Table of effective electron mass, minimum direct gap and effective hole mass for crystals that contain magnesium

I calculated the effective electron mass, minimum direct gap and effective hole mass of 6 crystals that contain magnesium with PBE+D3(BJ), using ABINIT 10.8.3, and the values are collected in the table below. The mean atomic mass I list is simply worked out from the formula of each crystal.

```
crystal    structure  mean atomic mass (u)  electron mass (mₑ)  minimum direct gap (eV)  hole mass (mₑ)
MgSe       rock salt                 51.64                0.29                      2.7             0.4
Mg2PI           P3m1                 51.62                0.20                      1.2             0.5
MgI2       CdI2 type                 92.70                0.46                      3.8             0.7
MgO        rock salt                 20.15                0.35                      4.8             0.9
MgAl2S4         R-3m                 29.50                0.47                      2.2             0.9
MgAl2SiO6      P-3m1                 20.23                0.47                      1.5             1.3
```

I get the largest minimum direct gap for MgO (4.8 eV) and the smallest minimum direct gap for Mg2PI (1.2 eV). I looked for a trend between effective electron mass and minimum direct gap, but the values look scattered.